Calculated values of the electronic permittivity, mean nearest-neighbour distance and minimum direct gap are reported for 11 crystals of space group Cm. All calculations were performed with VASP at the PBEsol level.

| crystal | electronic relative permittivity | mean nearest-neighbour distance (Å) | minimum direct gap (eV) |
|---|---|---|---|
| CuAg2C3S3N3 | 4.171 | 1.5119 | 2.4 |
| KPH2SeO3 | 3.009 | 1.5359 | 3.9 |
| MgVAsO6 | 3.756 | 1.7397 | 2.2 |
| Cd2MoSiO7 | 4.212 | 1.7971 | 2.4 |
| Sc2SiSnO7 | 3.767 | 1.8228 | 4.1 |
| NbAl2SbO8 | 3.961 | 1.8599 | 3.1 |
| YAl2GaN4 | 5.883 | 1.9392 | 2.7 |
| BaZr2PbO6 | 5.497 | 2.1528 | 3.8 |
| AlGa2AsP2 | 10.492 | 2.3715 | 1.6 |
| Be5HgTe6 | 8.562 | 2.4542 | 1.9 |
| Mg4Te3S | 5.382 | 2.6212 | 1.8 |

With 10.492, the electronic permittivity of AlGa2AsP2 is the highest in the set. The lowest electronic permittivity, 3.009, is calculated for KPH2SeO3. A broad positive correlation between electronic permittivity and mean nearest-neighbour distance is observed, with a higher electronic permittivity mostly going together with a larger mean nearest-neighbour distance. One counterexample is found in CuAg2C3S3N3, whose electronic permittivity is higher than that of MgVAsO6 (4.171 against 3.756) while its mean nearest-neighbour distance is smaller (1.5119 Å against 1.7397 Å). For the 6 crystals that contain oxygen, the electronic permittivity averages 4.034, against 6.898 for all other entries.